Listed below are the substitution energy and gap between filled and empty levels of 13 zirconium-doped crystals. All values were obtained from PBEsol calculations in Quantum ESPRESSO.

```
crystal     crystal structure                             defect  substitution energy (eV)  gap between filled and empty levels (eV)
Al3GaIn2N6                 Cm         Zr-doped, cell of 36 atoms                    -1.866                                       0.0
LaAl2BiO6                 R32         Zr-doped, cell of 40 atoms                    -3.257                                       0.0
AlN                 rock salt         Zr-doped, cell of 54 atoms                     2.507                                       0.0
HfTiS4                   Cmmm         Zr-doped, cell of 24 atoms                     0.103                                       0.0
Sc2GaN3                 P-3m1         Zr-doped, cell of 24 atoms                     0.321                                       0.0
LaYO3                    P3m1         Zr-doped, cell of 30 atoms                     2.155                                       0.0
V2AlAuO7                   C2         Zr-doped, cell of 33 atoms                    -1.238                                       0.3
SnSe2                       –  Zr-doped, sheet, cell of 36 atoms                    -2.334                                       0.5
KLiNb2O6                   C2         Zr-doped, cell of 30 atoms                     0.790                                       0.8
TiSi2C3                  P3m1         Zr-doped, cell of 48 atoms                     0.650                                       1.0
Ba2HfTiO6               Fm-3m         Zr-doped, cell of 40 atoms                     0.404                                       2.4
MgHfTiO5                 C2/m         Zr-doped, cell of 48 atoms                     0.392                                       3.0
HfTi2O6                    C2         Zr-doped, cell of 36 atoms                     0.248                                       3.8
```

The data give no indication of a systematic dependence of the substitution energy on the gap between filled and empty levels. Averaged over the 4 crystals that contain hafnium, the gap between filled and empty levels is 2.3 eV, while the other crystals give a mean of 0.3 eV.